**Data brief: density, elastic constant C12 and transverse speed of sound of crystals that contain fluorine**

This brief covers 9 crystals that contain fluorine. Their density, elastic constant C12 and transverse speed of sound were calculated with r2SCAN, run in VASP 6.6.1.

| crystal | density (g/cm³) | C12 (GPa) | transverse speed of sound (km/s) |
|---|---|---|---|
| AlF3 (R-3c) | 3.3 | -43.6 | 4.65 |
| ZrSF2 (P4/mmm) | 3.1 | 11.2 | 3.73 |
| Cs2MnF6 (Fm-3m) | 4.1 | 16.2 | 1.39 |
| CuPbPF (P4/mmm) | 7.1 | 34.7 | 2.13 |
| CsCdF3 (cubic perovskite) | 5.6 | 39.4 | 2.28 |
| RbMnF3 (cubic perovskite) | 4.3 | 46.0 | 2.83 |
| LiF (rock salt) | 2.7 | 53.8 | 5.01 |
| KNiF3 (cubic perovskite) | 4.0 | 57.6 | 3.24 |
| PbF2 (fluorite) | 7.9 | 60.6 | 1.78 |

Of all the entries, PbF2 has the highest density, at 7.9 g/cm³. The lowest density, 2.7 g/cm³, is found for LiF. As a tendency, a higher transverse speed of sound goes with a lower density. Compare CuPbPF with Cs2MnF6: the transverse speed of sound is 2.13 km/s against 1.39 km/s, so higher for CuPbPF, while the density of CuPbPF is higher, 7.1 g/cm³ against 4.1 g/cm³.